Computed values for point defects in crystals that contain vanadium: change in volume per atom, distance to the site's neighbours and maximum atomic spin moment

The table below lists the change in volume per atom, distance to the site's neighbours and maximum atomic spin moment of 8 point defects in crystals that contain vanadium, all calculated with PBEsol in VASP.

```
crystal   crystal structure                      defect  change in volume (%)  mean distance to neighbours (Å)  max. spin moment of an atom (μB)
Li2HfVO4             P4/mmm                      25% Ag                   5.7                           2.2866                             1.929
TiVO4                  Cmmm                      25% Cl                  18.7                           2.4414                             1.617
VPt3             Cu3Au type                    12.5% Ti                   0.4                           2.7427                             1.432
KNaVF6                F-43m  Ta-doped, cell of 36 atoms                   3.4                           1.9053                             1.254
VO2                P4_2/mnm                    12.5% Bi                   7.0                           2.2285                             1.026
NbVO4                  Imm2                       25% N                  -3.1                           1.7913                             0.857
Sr3V2O7              I4/mmm                     14.3% N                   0.5                           1.8552                             0.312
V3Al3N8                  R3                     12.5% C                   2.4                           1.9055                             0.295
```

As a rule, though not without exceptions, the crystals whose distance to the site's neighbours is larger are also those whose maximum atomic spin moment is larger. A case that does not fit is that of VPt3 with 12.5% Ti and Li2HfVO4 with 25% Ag. The distance to the site's neighbours is 2.7427 Å for VPt3 with 12.5% Ti and 2.2866 Å for Li2HfVO4 with 25% Ag, and the maximum atomic spin moment is 1.432 μB and 1.929 μB, so the crystal with the larger distance to the site's neighbours here has the smaller maximum atomic spin moment. The same kind of departure appears when V3Al3N8 with 12.5% C is compared with NbVO4 with 25% N. At 1.9055 Å, the distance to the site's neighbours of V3Al3N8 with 12.5% C is larger than that of NbVO4 with 25% N, which is 1.7913 Å, but the maximum atomic spin moment of V3Al3N8 with 12.5% C, at 0.295 μB, is smaller than the value of 0.857 μB for NbVO4 with 25% N. Among the crystals in the table, Li2HfVO4 with 25% Ag has the largest maximum atomic spin moment, at 1.929 μB, and V3Al3N8 with 12.5% C the smallest, at 0.295 μB.